# Band gap, work function and surface energy of films with (110) faces

I ran r2SCAN calculations in VASP for 13 films with (110) faces and collected their band gap, work function and surface energy in the table below.

| crystal | crystal structure | film | band gap (eV) | work function (eV) | surface energy (J/m²) |
|---|---|---|---|---|---|
| AlNiCu(110) | I4mm | 8.2 Å | 0.0 | 4.9 | 1.63 |
| NiRu(110) | P4/mmm | 9.0 Å | 0.0 | 4.9 | 2.81 |
| FeSi2(110) | fluorite | 5.7 Å | 0.0 | 4.8 | 1.67 |
| Pd8Mo(110) | I4/mmm | 11.6 Å | 0.0 | 4.8 | 1.59 |
| W4Mo3(110) | I4/mmm | 11.1 Å | 0.0 | 4.7 | 3.34 |
| SnAs(110) | rock salt | 12.1 Å | 0.0 | 4.6 | 0.52 |
| Al2Ru(110) | I4/mmm | 4.5 Å | 0.0 | 4.6 | 1.96 |
| TaNb4Mo5(110) | P4/mmm | 9.0 Å | 0.0 | 4.5 | 2.72 |
| TiRu2Si(110) | Heusler | 18.9 Å | 0.0 | 4.3 | 2.69 |
| YIr(110) | CsCl type | 4.8 Å | 0.0 | 3.5 | 1.40 |
| CaHg(110) | CsCl type | 15.8 Å | 0.0 | 3.2 | 0.64 |
| TaNbN2(110) | Cmc2_1 | 4.1 Å | 0.0 | 3.0 | 2.92 |
| Ac(110) | fcc | 7.8 Å | 0.0 | 2.7 | 0.72 |

No crystal in the table exceeds W4Mo3(110) in surface energy (3.34 J/m²), and none falls below SnAs(110) (0.52 J/m²). There is no consistent pattern linking surface energy to work function among these entries.